## Density of states near the Fermi level and Fermi velocity of crystals of two elements

Calculations with SCAN in GPAW 26.7.0 gave the density of states near the Fermi level and Fermi velocity of 9 crystals of two elements. The table below shows the results. The crystal structures had been relaxed with PBEsol before these calculations. Unlike the other values, the mean atomic mass follows directly from the formula.

| crystal | DOS within 0.2 eV of the Fermi level (states/eV per atom) | mean atomic mass (u) | mean Fermi velocity (×10⁵ m/s) |
|---|---|---|---|
| AlPd (CsCl type) | 0.3 | 66.70 | 10.38 |
| NbC (P6_3/mmc) | 0.4 | 52.46 | 6.25 |
| TiAl2 (fluorite) | 0.6 | 33.94 | 4.51 |
| Re3Mo (Pmm2) | 1.0 | 163.65 | 4.29 |
| FeNi (R-3m) | 0.8 | 57.27 | 3.96 |
| MoAs (I4_1md) | 0.6 | 85.44 | 3.79 |
| TaAs (NiAs type) | 0.3 | 127.94 | 3.77 |
| CrB2 (P6/mmm) | 0.4 | 24.54 | 3.75 |
| CoCu (CsCl type) | 0.8 | 61.24 | 3.61 |

No clear link between the density of states near the Fermi level and the Fermi velocity appears in these data. Among these crystals, the Fermi velocity is highest for AlPd and lowest for CoCu. The values are 10.38 ×10⁵ m/s and 3.61 ×10⁵ m/s.